The table summarizes the band gaps computed for 6 crystals that contain sulfur, using the r2SCAN method as implemented in VASP 6.6.1. The geometries used here were obtained from an earlier relaxation with PBE+D3(BJ). Unlike the other quantities, the mean atomic mass is fixed by the chemical formula and requires no calculation.

```
crystal    structure  mean atomic mass (u)  band gap (eV)
NbW3S8         P-6m2                 75.08            0.0
TiSn2S6        P-3m1                 53.07            0.6
NbSeS             Cm                 67.98            0.0
Ti2Sn3S10       C2/m                 51.50            0.8
Ge2SeS3         P3m1                 53.40            0.0
ZrSeS            R3m                 67.42            0.3
```

A larger band gap is generally accompanied by a lower mean atomic mass, although the trend is not strict. This tendency is not followed by ZrSeS and Ge2SeS3. Although the band gap of ZrSeS is larger (0.3 eV against 0.0 eV), its mean atomic mass of 67.42 u is higher than the 53.40 u of Ge2SeS3. For the 3 crystals that contain selenium, the band gap averages 0.1 eV, against 0.5 eV for all other entries.